Crystals that contain scandium: band gaps

The band gaps below are computed values. We got them with G0W0@PBEsol in VASP 6.6.1, for 11 crystals that contain scandium. We didn't relax the structures in this step. They'd been relaxed with LDA before. The mean atomic mass is here for reference. It's fixed by the formula, not computed.

| crystal | structure | band gap (eV) | mean atomic mass (u) |
|---|---|---|---|
| Sc3BN4 | P3m1 | 2.86 | 25 |
| ScGa2PO7 | Cm | 6.47 | 30 |
| CuScO2 | P6_3/mmc | 3.48 | 35 |
| ScAlGaInO6 | R3 | 5.13 | 35 |
| Sc2AlInN4 | Pmmm | 1.92 | 36 |
| Sc3InN4 | Pmmm | 1.63 | 38 |
| Sc3InN4 | Cmmm | 1.73 | 38 |
| ScTaO4 | P-4m2 | 4.04 | 48 |
| ScNiSb | half-Heusler | 0.63 | 75 |
| ScPdSb | half-Heusler | 0.46 | 91 |
| ScPtSb | half-Heusler | 0.84 | 121 |

Which crystal has the largest band gap? That's ScGa2PO7, at 6.47 eV. The smallest belongs to ScPdSb, at 0.46 eV. The mean atomic mass and the band gap mostly pull in opposite directions. The crystals with the higher mean atomic mass tend to have the smaller band gap. But look at ScTaO4 and Sc2AlInN4. ScTaO4 has the higher mean atomic mass, 48 u against 36 u. Yet its band gap is larger: 4.04 eV against 1.92 eV. Look at ScNiSb 0.63 eV, ScPdSb 0.46 eV, ScPtSb 0.84 eV. One element walking down its group. The band gap changes direction along the way.